Here we collect 9 films that contain nitrogen. For each, the electron affinity, band gap and ionisation energy were calculated with rev-vdW-DF2, using CP2K. The crystal structures used here had been relaxed beforehand with PBEsol.

| crystal | crystal structure | film | electron affinity (eV) | band gap (eV) | ionisation energy (eV) |
|---|---|---|---|---|---|
| CsCSN(100) | Pnma | 7.9 Å | 1.6 | 3.72 | 5.3 |
| TaNO(001) | C2/m | 19.2 Å | 4.6 | 1.72 | 6.3 |
| Si3N4(0001) | P6_3/m | 4.4 Å | 4.7 | 1.24 | 6.0 |
| ScInN2(010) | Cm | 8.9 Å | 3.5 | 1.22 | 4.7 |
| Sc4InN5(001) | I4/m | 6.8 Å | 3.0 | 1.21 | 4.2 |
| CaScTlN2(11-20) | R3m | 5.1 Å | 2.9 | 1.06 | 3.9 |
| InAlN2(110) | I-42d | 8.3 Å | 4.5 | 0.91 | 5.4 |
| Sc2InN3(10-10) | P-3m1 | 5.6 Å | 3.8 | 0.36 | 4.1 |
| Sc3In2N5(100) | C2/m | 18.6 Å | 3.9 | 0.18 | 4.1 |

The largest band gap in the table belongs to CsCSN(100) (3.72 eV). The smallest band gap belongs to Sc3In2N5(100) (0.18 eV). Crystals with a higher ionisation energy mostly have a larger band gap as well, although this is a tendency rather than a strict rule.

Compare Si3N4(0001) with CsCSN(100). Although the ionisation energy of Si3N4(0001) (6.0 eV) is higher than that of CsCSN(100) (5.3 eV), the band gap of Si3N4(0001) (1.24 eV) is smaller than that of CsCSN(100) (3.72 eV). The mean band gap is 0.78 eV among the 5 crystals that contain indium and 1.94 eV among the rest.